### The maximum shift of a host atom, defect formation energy and outward shift of the neighbours of point defects in crystals that contain tin

Calculations with MACE-MPA-0 in MACE give the maximum shift of a host atom, defect formation energy and outward shift of the neighbours of 12 point defects in crystals that contain tin, collected in the table.

| crystal | crystal structure | defect | max. shift of a host atom (Å) | defect formation energy (eV) | mean outward shift of neighbours (Å) |
|---|---|---|---|---|---|
| Si4SnC5 | P3m1 | Sn-on-C antisite (site 5 of 5), cell of 30 atoms | 0.5 | 6.5 | 0.46 |
| Hf2SnC | P6_3/mmc | Hf vacancy, cell of 31 atoms | 0.1 | 4.0 | 0.10 |
| SiGe2SnO8 | P2 | O vacancy (site 3 of 4), cell of 23 atoms | 0.5 | 3.9 | -0.08 |
| PtSnS4 | Imma | S-on-Pt antisite, cell of 24 atoms | 0.1 | 2.9 | 0.03 |
| Si3Sn | P-4m2 | Sn vacancy, +1.6% biaxial strain in the (001) plane, cell of 31 atoms | 0.5 | 2.8 | -0.44 |
| Si7Sn | Pmm2 | Sn vacancy, cell of 31 atoms | 0.6 | 2.4 | -0.39 |
| Sn3PbO4 | – | Sn vacancy (site 1 of 2), sheet, cell of 31 atoms | 0.4 | 2.2 | 0.36 |
| SnTe | rock salt | Te vacancy, cell of 31 atoms | 0.7 | 1.1 | -0.25 |
| Si4Ge3Sn | P3m1 | Sn vacancy, cell of 31 atoms | 0.6 | 1.1 | -0.45 |
| GaNi6Sn | P-6m2 | Ni vacancy (site 1 of 2), cell of 23 atoms | 0.1 | 0.9 | -0.02 |
| SiGeSn | P3m1 | Si-on-Sn antisite (next to 1 Ge and 3 Si), cell of 36 atoms | 0.2 | -0.2 | -0.18 |
| SnO | – | Sn vacancy, sheet, cell of 35 atoms | 0.3 | -0.8 | 0.30 |

No consistent trend connects the outward shift of the neighbours with the defect formation energy here. With 6.5 eV, the Sn-on-C antisite in Si4SnC5 shows the highest defect formation energy. The Sn vacancy in SnO shows the lowest, with -0.8 eV. Each defect is neutral. The reference for exchanged atoms is the corresponding pure element.